Calculations with r2SCAN in VASP gave the density and volume per atom of 18 crystals of space group Fm-3m, which are collected in the table. The mean atomic mass requires no calculation of the kind described here. It is fixed by the formula.

```
crystal,density (g/cm³),mean atomic mass (u),volume per atom (Å³)
ZrSF6,2.7,29.7,18.3
Rb2NaScF6,3.7,35.3,15.7
Rb2LiSbF6,4.4,41.4,15.5
Ti3Si,4.6,42.9,15.4
KTi2BiO6,6.2,44.0,11.8
Ba2NaReH6,5.9,49.0,13.7
Si3Sn,4.7,50.7,18.0
AlNi3,7.5,50.8,11.2
InP3,5.1,51.9,16.9
Ca3Y,2.2,52.3,39.2
Ba2HfReO6,8.8,73.5,13.8
Sr3Ca,2.5,75.7,51.0
Cs2KYBr6,3.6,87.3,40.7
Cs2AgBiBr6,4.8,106.2,36.5
GaSb3,7.1,108.8,25.3
Sn3Se,7.1,108.8,25.4
Cs2KVTe6,4.5,112.1,41.7
Cs2SnI6,4.6,127.3,46.1
```

The volume per atom ranges from 11.2 Å³ for AlNi3 to 51.0 Å³ for Sr3Ca. A higher mean atomic mass mostly goes together with a larger volume per atom in this table. One departure from this concerns AlNi3 and ZrSF6. Although the mean atomic mass of AlNi3 is higher, at 50.8 u against 29.7 u, its volume per atom is smaller, at 11.2 Å³ against 18.3 Å³. A nearly equal mean atomic mass (51.9 u for InP3, 52.3 u for Ca3Y) does not bring an equal volume per atom here: the values are 16.9 Å³ and 39.2 Å³. A mean volume per atom of 41.2 Å³ is found for the 4 crystals that contain caesium, and one of 20.8 Å³ for the others.